Each row gives lattice parameter b, formation energy and lattice parameter c for one of 10 crystals of space group Pmm2 that contain sulfur. The values come from r2SCAN+D3(BJ) calculations in VASP.

| crystal | b (Å) | formation energy (eV/atom) | c (Å) |
|---|---|---|---|
| NbReWSnS8 | 12.066 | -0.6286 | 5.774 |
| W2SeS3 | 12.604 | -0.8848 | 5.540 |
| ReMo3S8 | 12.282 | -0.8944 | 5.501 |
| VReMo2S8 | 11.874 | -0.9146 | 5.489 |
| NbVReWS8 | 11.935 | -0.9429 | 5.532 |
| WMo3Se2S6 | 12.550 | -0.9581 | 5.542 |
| TiNbReWS8 | 12.012 | -1.0111 | 5.603 |
| VWMo2S8 | 12.138 | -1.0336 | 5.500 |
| TaW3S8 | 12.265 | -1.0423 | 5.566 |
| TaMo3S8 | 12.195 | -1.0972 | 5.570 |

W2SeS3 and VReMo2S8 mark the two ends of the lattice parameter b range. The value is 12.604 Å for W2SeS3 and 11.874 Å for VReMo2S8. The lattice parameter c does not follow the lattice parameter b in any clear way in these data. The 5 crystals that contain rhenium have a mean lattice parameter b of 12.034 Å. The others have a mean of 12.350 Å.